### Computed values of volume per atom, density and band gap for crystals that contain gallium

The table lists the volume per atom, density and band gap of 16 crystals that contain gallium, all calculated with r2SCAN in VASP.

\begin{tabular}{lrrr}
\hline
crystal & volume per atom (Å³) & density (g/cm³) & band gap (eV) \\
\hline
SrGaGe (P-6m2) & 24.82 & 5.13 & 0.00 \\
GaInAg2S4 (I-4) & 23.01 & 4.77 & 1.15 \\
Li2GaInS4 (I-42m) & 21.10 & 3.21 & 2.56 \\
Al3GaP4 (P-43m) & 20.44 & 2.79 & 1.95 \\
Al5GaP2N4 (P31m) & 13.43 & 3.32 & 1.49 \\
TaGa (P6\_3/mmc) & 21.86 & 9.52 & 0.00 \\
AlGa4Sb3N2 (R3m) & 21.14 & 5.49 & 0.00 \\
Ga3SbN2 (R3) & 17.67 & 5.62 & 0.00 \\
LiGa2Pd (Heusler) & 14.25 & 7.36 & 0.00 \\
Y5GaN6 (P-6m2) & 16.31 & 5.08 & 1.37 \\
Ga8P3N5 (P3m1) & 14.41 & 5.19 & 0.00 \\
NbGaPt (half-Heusler) & 18.24 & 10.86 & 0.72 \\
Zr10AlGaSi6 (P-31m) & 18.52 & 5.86 & 0.00 \\
LiGaPb2O6 (P-31m) & 11.81 & 8.25 & 0.00 \\
MgGa2C2 (P-6m2) & 13.49 & 4.62 & 0.00 \\
AlGa4P4N (R3m) & 18.22 & 4.05 & 0.61 \\
\hline
\end{tabular}

Crystals with a larger band gap mostly had a lower density. One counterexample was NbGaPt, whose band gap of 0.72 eV was larger than that of SrGaGe, at 0.00 eV. Its density, 10.86 g/cm³, was nevertheless higher than the 5.13 g/cm³ found for SrGaGe.